What follows are calculated lattice parameter c and density for 8 crystals of space group I-4. I did the calculations in VASP at the optPBE-vdW level. I added the mean atomic mass for comparison, but it comes straight from the formula rather than from the calculations.

```
crystal      mean atomic mass (u)   c (Å)  density (g/cm³)
Zn2GaPN4                     35.9   8.583              5.4
Zn2SiSnAs4                   72.2  11.567              4.9
ZnCuAgSiSe4                  72.6  11.760              5.1
CuAgHgSiSe4                  89.5  11.302              5.9
Zn2SiSnSb4                   95.6  12.529              5.1
ZnAg2GeTe4                  108.0  12.304              5.6
ZnAgAuGeTe4                 119.2  12.378              6.2
Zn2SiSnBi4                  139.2  12.993              6.7
```

I get the largest lattice parameter c for Zn2SiSnBi4 (12.993 Å) and the smallest lattice parameter c for Zn2GaPN4 (8.583 Å). As far as I can see, mean atomic mass and lattice parameter c tend to rise together here. Compare CuAgHgSiSe4 with Zn2SiSnAs4. The mean atomic mass of CuAgHgSiSe4 is 89.5 u, that of Zn2SiSnAs4 72.2 u, but the lattice parameter c of CuAgHgSiSe4, 11.302 Å, is smaller than that of Zn2SiSnAs4, 11.567 Å. In Zn2SiSnAs4 11.567 Å, Zn2SiSnSb4 12.529 Å, Zn2SiSnBi4 12.993 Å, each step down the group gives a larger value of lattice parameter c.